Table of minimum optical phonon frequency, mean nearest-neighbour distance and maximum zone-centre phonon frequency without LO shift for crystals that contain boron

Below are the minimum optical phonon frequency, mean nearest-neighbour distance and maximum zone-centre phonon frequency without LO shift of 15 crystals that contain boron. All values were calculated with r2SCAN, using the unnamed plane-wave code.

\begin{tabular}{lrrrr}
\hline
crystal & structure & min. optical phonon at Γ (cm⁻¹) & mean nearest-neighbour distance (Å) & max. phonon at Γ, no LO shift (cm⁻¹) \\
\hline
B2AsN & P-4m2 & 326.28 & 1.78 & 861.8 \\
ThB12 & Fm-3m & 249.75 & 1.83 & 959.3 \\
GaBP2 & P-4m2 & 180.00 & 2.11 & 681.6 \\
SrB6 & Pm-3m & 168.11 & 1.90 & 1211.3 \\
EuB6 & Pm-3m & 149.43 & 1.87 & 1255.4 \\
InBPN & P3m1 & 134.69 & 1.82 & 913.3 \\
TiNi2B & Heusler & 111.68 & 2.38 & 317.6 \\
LaRh3B & Pm-3m & 92.33 & 2.31 & 450.6 \\
Ti2AlB & P6\_3/mmc & 87.62 & 2.37 & 620.3 \\
Ga7BP8 & Pm & 85.88 & 2.24 & 621.5 \\
GaBSb2 & C2/m & 72.23 & 2.61 & 227.3 \\
AlInB2P4 & Amm2 & 64.89 & 2.15 & 664.5 \\
Hg3BN3 & P4/mmm & 29.48 & 1.96 & 1643.6 \\
AuBO2 & P3m1 & -209.23 & 1.66 & 1511.1 \\
Pt2BC2 & I4/mmm & -317.97 & 1.73 & 1545.4 \\
\hline
\end{tabular}

The maximum zone-centre phonon frequency without LO shift ranges from 227.3 cm⁻¹ for GaBSb2 to 1643.6 cm⁻¹ for Hg3BN3. Crystals with a higher maximum zone-centre phonon frequency without LO shift mostly have a smaller mean nearest-neighbour distance. An exception: Hg3BN3, with a higher maximum zone-centre phonon frequency without LO shift than B2AsN (1643.6 cm⁻¹ against 861.8 cm⁻¹), has a mean nearest-neighbour distance of 1.96 Å, which is larger than the 1.78 Å of B2AsN. Mean maximum zone-centre phonon frequency without LO shift: 510.1 cm⁻¹ for the 3 crystals that contain gallium, 996.2 cm⁻¹ for the rest. Negative values in the phonon table are to be read as imaginary frequencies. They indicate that this form of the structure is not stable.